I used UPET with PET-MAD-S 1.6 to calculate the substitution energy, distance to the site's neighbours and change in volume per atom of the 8 point defects in crystals that contain tungsten in this table.

| crystal | crystal structure | defect | substitution energy (eV) | mean distance to neighbours (Å) | change in volume (%) |
|---|---|---|---|---|---|
| WSiC2 | P3m1 | Ga-doped, cell of 32 atoms | 1.47 | 1.991 | 1.322 |
| TaW2MoN4 | P-3m1 | V-doped, cell of 32 atoms | -0.66 | 2.167 | -1.013 |
| WN | WC type | Rh-doped, cell of 36 atoms | 0.40 | 2.355 | 0.581 |
| Ti2Al9W | P4/mmm | Ga-doped, cell of 24 atoms | 0.00 | 2.805 | -0.065 |
| HfWO4 | Cmmm | V-doped, cell of 24 atoms | -2.62 | 2.027 | -1.353 |
| W3MoO12 | P4 | Ta-doped, cell of 32 atoms | -0.74 | 1.925 | 0.817 |
| TiCo6W | P4/mmm | Zr-doped, cell of 32 atoms | 0.62 | 2.578 | 1.452 |
| TaW2 | P-3m1 | Re-doped, cell of 27 atoms | -0.06 | 2.759 | -0.750 |

Sorting by change in volume per atom roughly sorts by substitution energy too, since larger changes in volume per atom tend to come with higher substitution energies. One pair that does not fit is Ta-doped W3MoO12 (change in volume per atom 0.817 %, substitution energy -0.74 eV) and Ga-doped Ti2Al9W (change in volume per atom -0.065 %, substitution energy 0.00 eV). The change in volume per atom of Ta-doped W3MoO12 is larger, and still its substitution energy is lower. The change in volume per atom ranges from -1.353 % for V-doped HfWO4 to 1.452 % for Zr-doped TiCo6W. All defects here are neutral. Energies refer to atoms exchanged with the pure elements.